# Calculated band gap, electron affinity, surface energy and mean nearest-neighbour distance for films with (001) faces

This table covers band gap, electron affinity, surface energy and mean nearest-neighbour distance for 7 films with (001) faces. The numbers come from calculations. They were run in CP2K with optB88-vdW.

```json
[
  {"crystal": "HfO2(001)", "crystal structure": "P2_1/c", "film": "10.3 Å", "band gap (eV)": 3.72, "electron affinity (eV)": 3.62, "surface energy (J/m²)": 1.9, "mean nearest-neighbour distance (Å)": 2.0045},
  {"crystal": "ZrTiO4(001)", "crystal structure": "P2_12_12", "film": "11.4 Å", "band gap (eV)": 2.46, "electron affinity (eV)": 2.36, "surface energy (J/m²)": 2.6, "mean nearest-neighbour distance (Å)": 1.9584},
  {"crystal": "PbSe(001)", "crystal structure": "rock salt", "film": "6.2 Å", "band gap (eV)": 1.39, "electron affinity (eV)": 3.29, "surface energy (J/m²)": 0.3, "mean nearest-neighbour distance (Å)": 2.8509},
  {"crystal": "ZnWO4(001)", "crystal structure": "P2/c", "film": "4.9 Å", "band gap (eV)": 3.93, "electron affinity (eV)": 4.22, "surface energy (J/m²)": 0.9, "mean nearest-neighbour distance (Å)": 1.8076},
  {"crystal": "TlBr(001)", "crystal structure": "rock salt", "film": "16.9 Å", "band gap (eV)": 2.36, "electron affinity (eV)": 3.17, "surface energy (J/m²)": 0.2, "mean nearest-neighbour distance (Å)": 3.2855},
  {"crystal": "KVSe2(001)", "crystal structure": "C2/c", "film": "7.8 Å", "band gap (eV)": 0.29, "electron affinity (eV)": 4.01, "surface energy (J/m²)": 0.8, "mean nearest-neighbour distance (Å)": 2.5573},
  {"crystal": "CsI3(001)", "crystal structure": "Pnma", "film": "10.1 Å", "band gap (eV)": 1.56, "electron affinity (eV)": 4.56, "surface energy (J/m²)": 0.2, "mean nearest-neighbour distance (Å)": 3.1993}
]
```

The mean nearest-neighbour distance and the surface energy tend to move in opposite directions. A larger mean nearest-neighbour distance usually comes with a lower surface energy. Not every pair fits. HfO2(001) has the larger mean nearest-neighbour distance, 2.0045 Å compared with 1.8076 Å for ZnWO4(001). Its surface energy, 1.9 J/m², is higher than the 0.9 J/m² of ZnWO4(001). 3 of the crystals contain oxygen. Their mean surface energy is 1.8 J/m². For the others it is 0.4 J/m².